Crystals of space group I-4 that contain phosphorus: minimum direct gaps

I ran GLLB-SC calculations in GPAW for 7 crystals of space group I-4 that contain phosphorus. The table gives their minimum direct gaps. The geometries come from an earlier relaxation with r2SCAN. That is not the method behind the values here. Mean atomic mass needs no calculation here. The formula alone gives it.

| crystal | minimum direct gap (eV) | mean atomic mass (u) |
|---|---|---|
| BPO4 | 12.080 | 17.63 |
| AlPO4 | 10.383 | 20.33 |
| GaPO4 | 8.713 | 27.45 |
| Al4SbAs2P | 2.032 | 51.31 |
| InPS4 | 4.211 | 45.67 |
| SiSnPb2P4 | 0.820 | 85.64 |
| Be2SiSnP4 | 1.971 | 36.09 |

Mean atomic mass and minimum direct gap mostly move in opposite directions. Where the mean atomic mass is higher, the minimum direct gap is usually smaller. Al4SbAs2P is one case that doesn't fit. Its mean atomic mass of 51.31 u is higher than the 36.09 u of Be2SiSnP4. Its minimum direct gap of 2.032 eV is larger than the 1.971 eV of Be2SiSnP4. The mean minimum direct gap is 10.392 eV for the 3 crystals that contain oxygen. It is 2.259 eV for all others. Only one element changes along BPO4 12.080 eV, AlPO4 10.383 eV, GaPO4 8.713 eV, going down a group. The minimum direct gap falls at each step. BPO4 has the largest minimum direct gap in the table, at 12.080 eV. SiSnPb2P4 has the smallest, at 0.820 eV.